### Calculated shear modulus and mean nearest-neighbour distance of crystals of two elements

This table gives calculated values of the shear modulus and mean nearest-neighbour distance for 10 crystals of two elements. The calculations used PBEsol as implemented in VASP.

| crystal | structure | shear modulus (GPa) | mean nearest-neighbour distance (Å) |
|---|---|---|---|
| Na3Li | Fm-3m | 3 | 3.472 |
| CaSe | P6_3/mmc | 11 | 2.868 |
| CuSn2 | fluorite | 13 | 2.769 |
| Zr5Se4 | I4/m | 40 | 2.755 |
| NiCu | CsCl type | 44 | 2.415 |
| Ti2In | P6_3/mmc | 54 | 2.744 |
| Al2W | Cmmm | 61 | 2.678 |
| TiAl | P2/m | 63 | 2.711 |
| Si9C | Imm2 | 69 | 2.174 |
| WAs2 | C2/m | 95 | 2.541 |

- Crystals with a larger mean nearest-neighbour distance tend to have a lower shear modulus.
- The trend does not hold everywhere. Compared with NiCu, TiAl has a larger mean nearest-neighbour distance (2.711 Å against 2.415 Å), but its shear modulus is higher (63 GPa against 44 GPa).
- For CuSn2 the mean nearest-neighbour distance is 2.769 Å and for Ti2In it is 2.744 Å, almost the same. Their shear modulus, at 13 GPa and 54 GPa, is clearly different.
- Of the crystals in the table, WAs2 has the highest shear modulus at 95 GPa, and Na3Li has the lowest, at 3 GPa.